Calculated values: mean nearest-neighbour distance and density of crystals of space group P-6m2

For 8 crystals of space group P-6m2, the table gives the mean nearest-neighbour distance and density as calculated with GFN1-xTB in tblite. The column of mean atomic mass comes from the formula, not from the calculations.

```
crystal,mean nearest-neighbour distance (Å),mean atomic mass (u),density (g/cm³)
SiC3,1.6739,16,2.18
GaB3P2N2,1.8273,24,2.95
NbWMo2S8,2.4384,60,5.85
NbMo3Se8,2.5685,84,7.23
NbW3S8,2.4212,75,7.36
TiWMo2Se8,2.5456,88,7.49
TaW3S8,2.4241,82,8.05
RhRu7,2.6775,101,11.93
```

The mean nearest-neighbour distance is largest for RhRu7 (2.6775 Å) and smallest for SiC3 (1.6739 Å). In general, the mean atomic mass is higher for crystals whose mean nearest-neighbour distance is larger. Compared with NbW3S8, NbWMo2S8 has the larger mean nearest-neighbour distance (2.4384 Å against 2.4212 Å), yet its mean atomic mass is lower, at 60 u against 75 u.